### Maximum gap near the Fermi level, substitution energy and change in volume per atom computed for oxygen-doped crystals

Calculations with PBEsol in VASP 6.6.1 were carried out for 9 oxygen-doped crystals, and the resulting maximum gap near the Fermi level, substitution energy and change in volume per atom are tabulated below.

\begin{tabular}{lrrrrr}
\hline
crystal & crystal structure & defect & max. gap near the Fermi level (eV) & substitution energy (eV) & change in volume (\%) \\
\hline
GaAl3N4 & Pm-3m & O-doped, cell of 32 atoms & 1.68 & -0.314 & 1.875 \\
Zn4Si3GeN8 & P1 & O-doped, cell of 32 atoms & 2.68 & -0.105 & 1.599 \\
GaB2N3 & Imm2 & O-doped, cell of 30 atoms & 2.44 & 0.571 & 1.209 \\
Al5GaN6 & P31m & O-doped, cell of 36 atoms & 2.91 & -0.297 & 1.004 \\
BN & wurtzite & O-doped, cell of 36 atoms & 4.85 & 3.028 & 0.608 \\
Sc2InN3 & Immm & O-doped, +2.4\% biaxial strain in the (001) plane, cell of 30 atoms & 1.22 & -2.322 & 0.180 \\
Sc2AlInN4 & I4/mmm & O-doped, cell of 32 atoms & 0.74 & -2.512 & 0.032 \\
YScAlInN4 & Cm & O-doped, cell of 32 atoms & 1.32 & -2.285 & -0.115 \\
Ca3AsCl3 & Pm-3m & O-doped, cell of 28 atoms & 1.87 & 0.923 & -2.068 \\
\hline
\end{tabular}

The maximum gap near the Fermi level mostly increases along with the substitution energy. This does not hold for O-doped Ca3AsCl3 and O-doped Al5GaN6. The substitution energy of O-doped Ca3AsCl3 is higher, 0.923 eV against −0.297 eV, while its maximum gap near the Fermi level is smaller, 1.87 eV against 2.91 eV. Crystals that contain indium, 3 in number, have a mean substitution energy of −2.373 eV. For the others the mean is 0.634 eV. With atoms exchanged with the pure elements as reference, the energies of the neutral defects are given.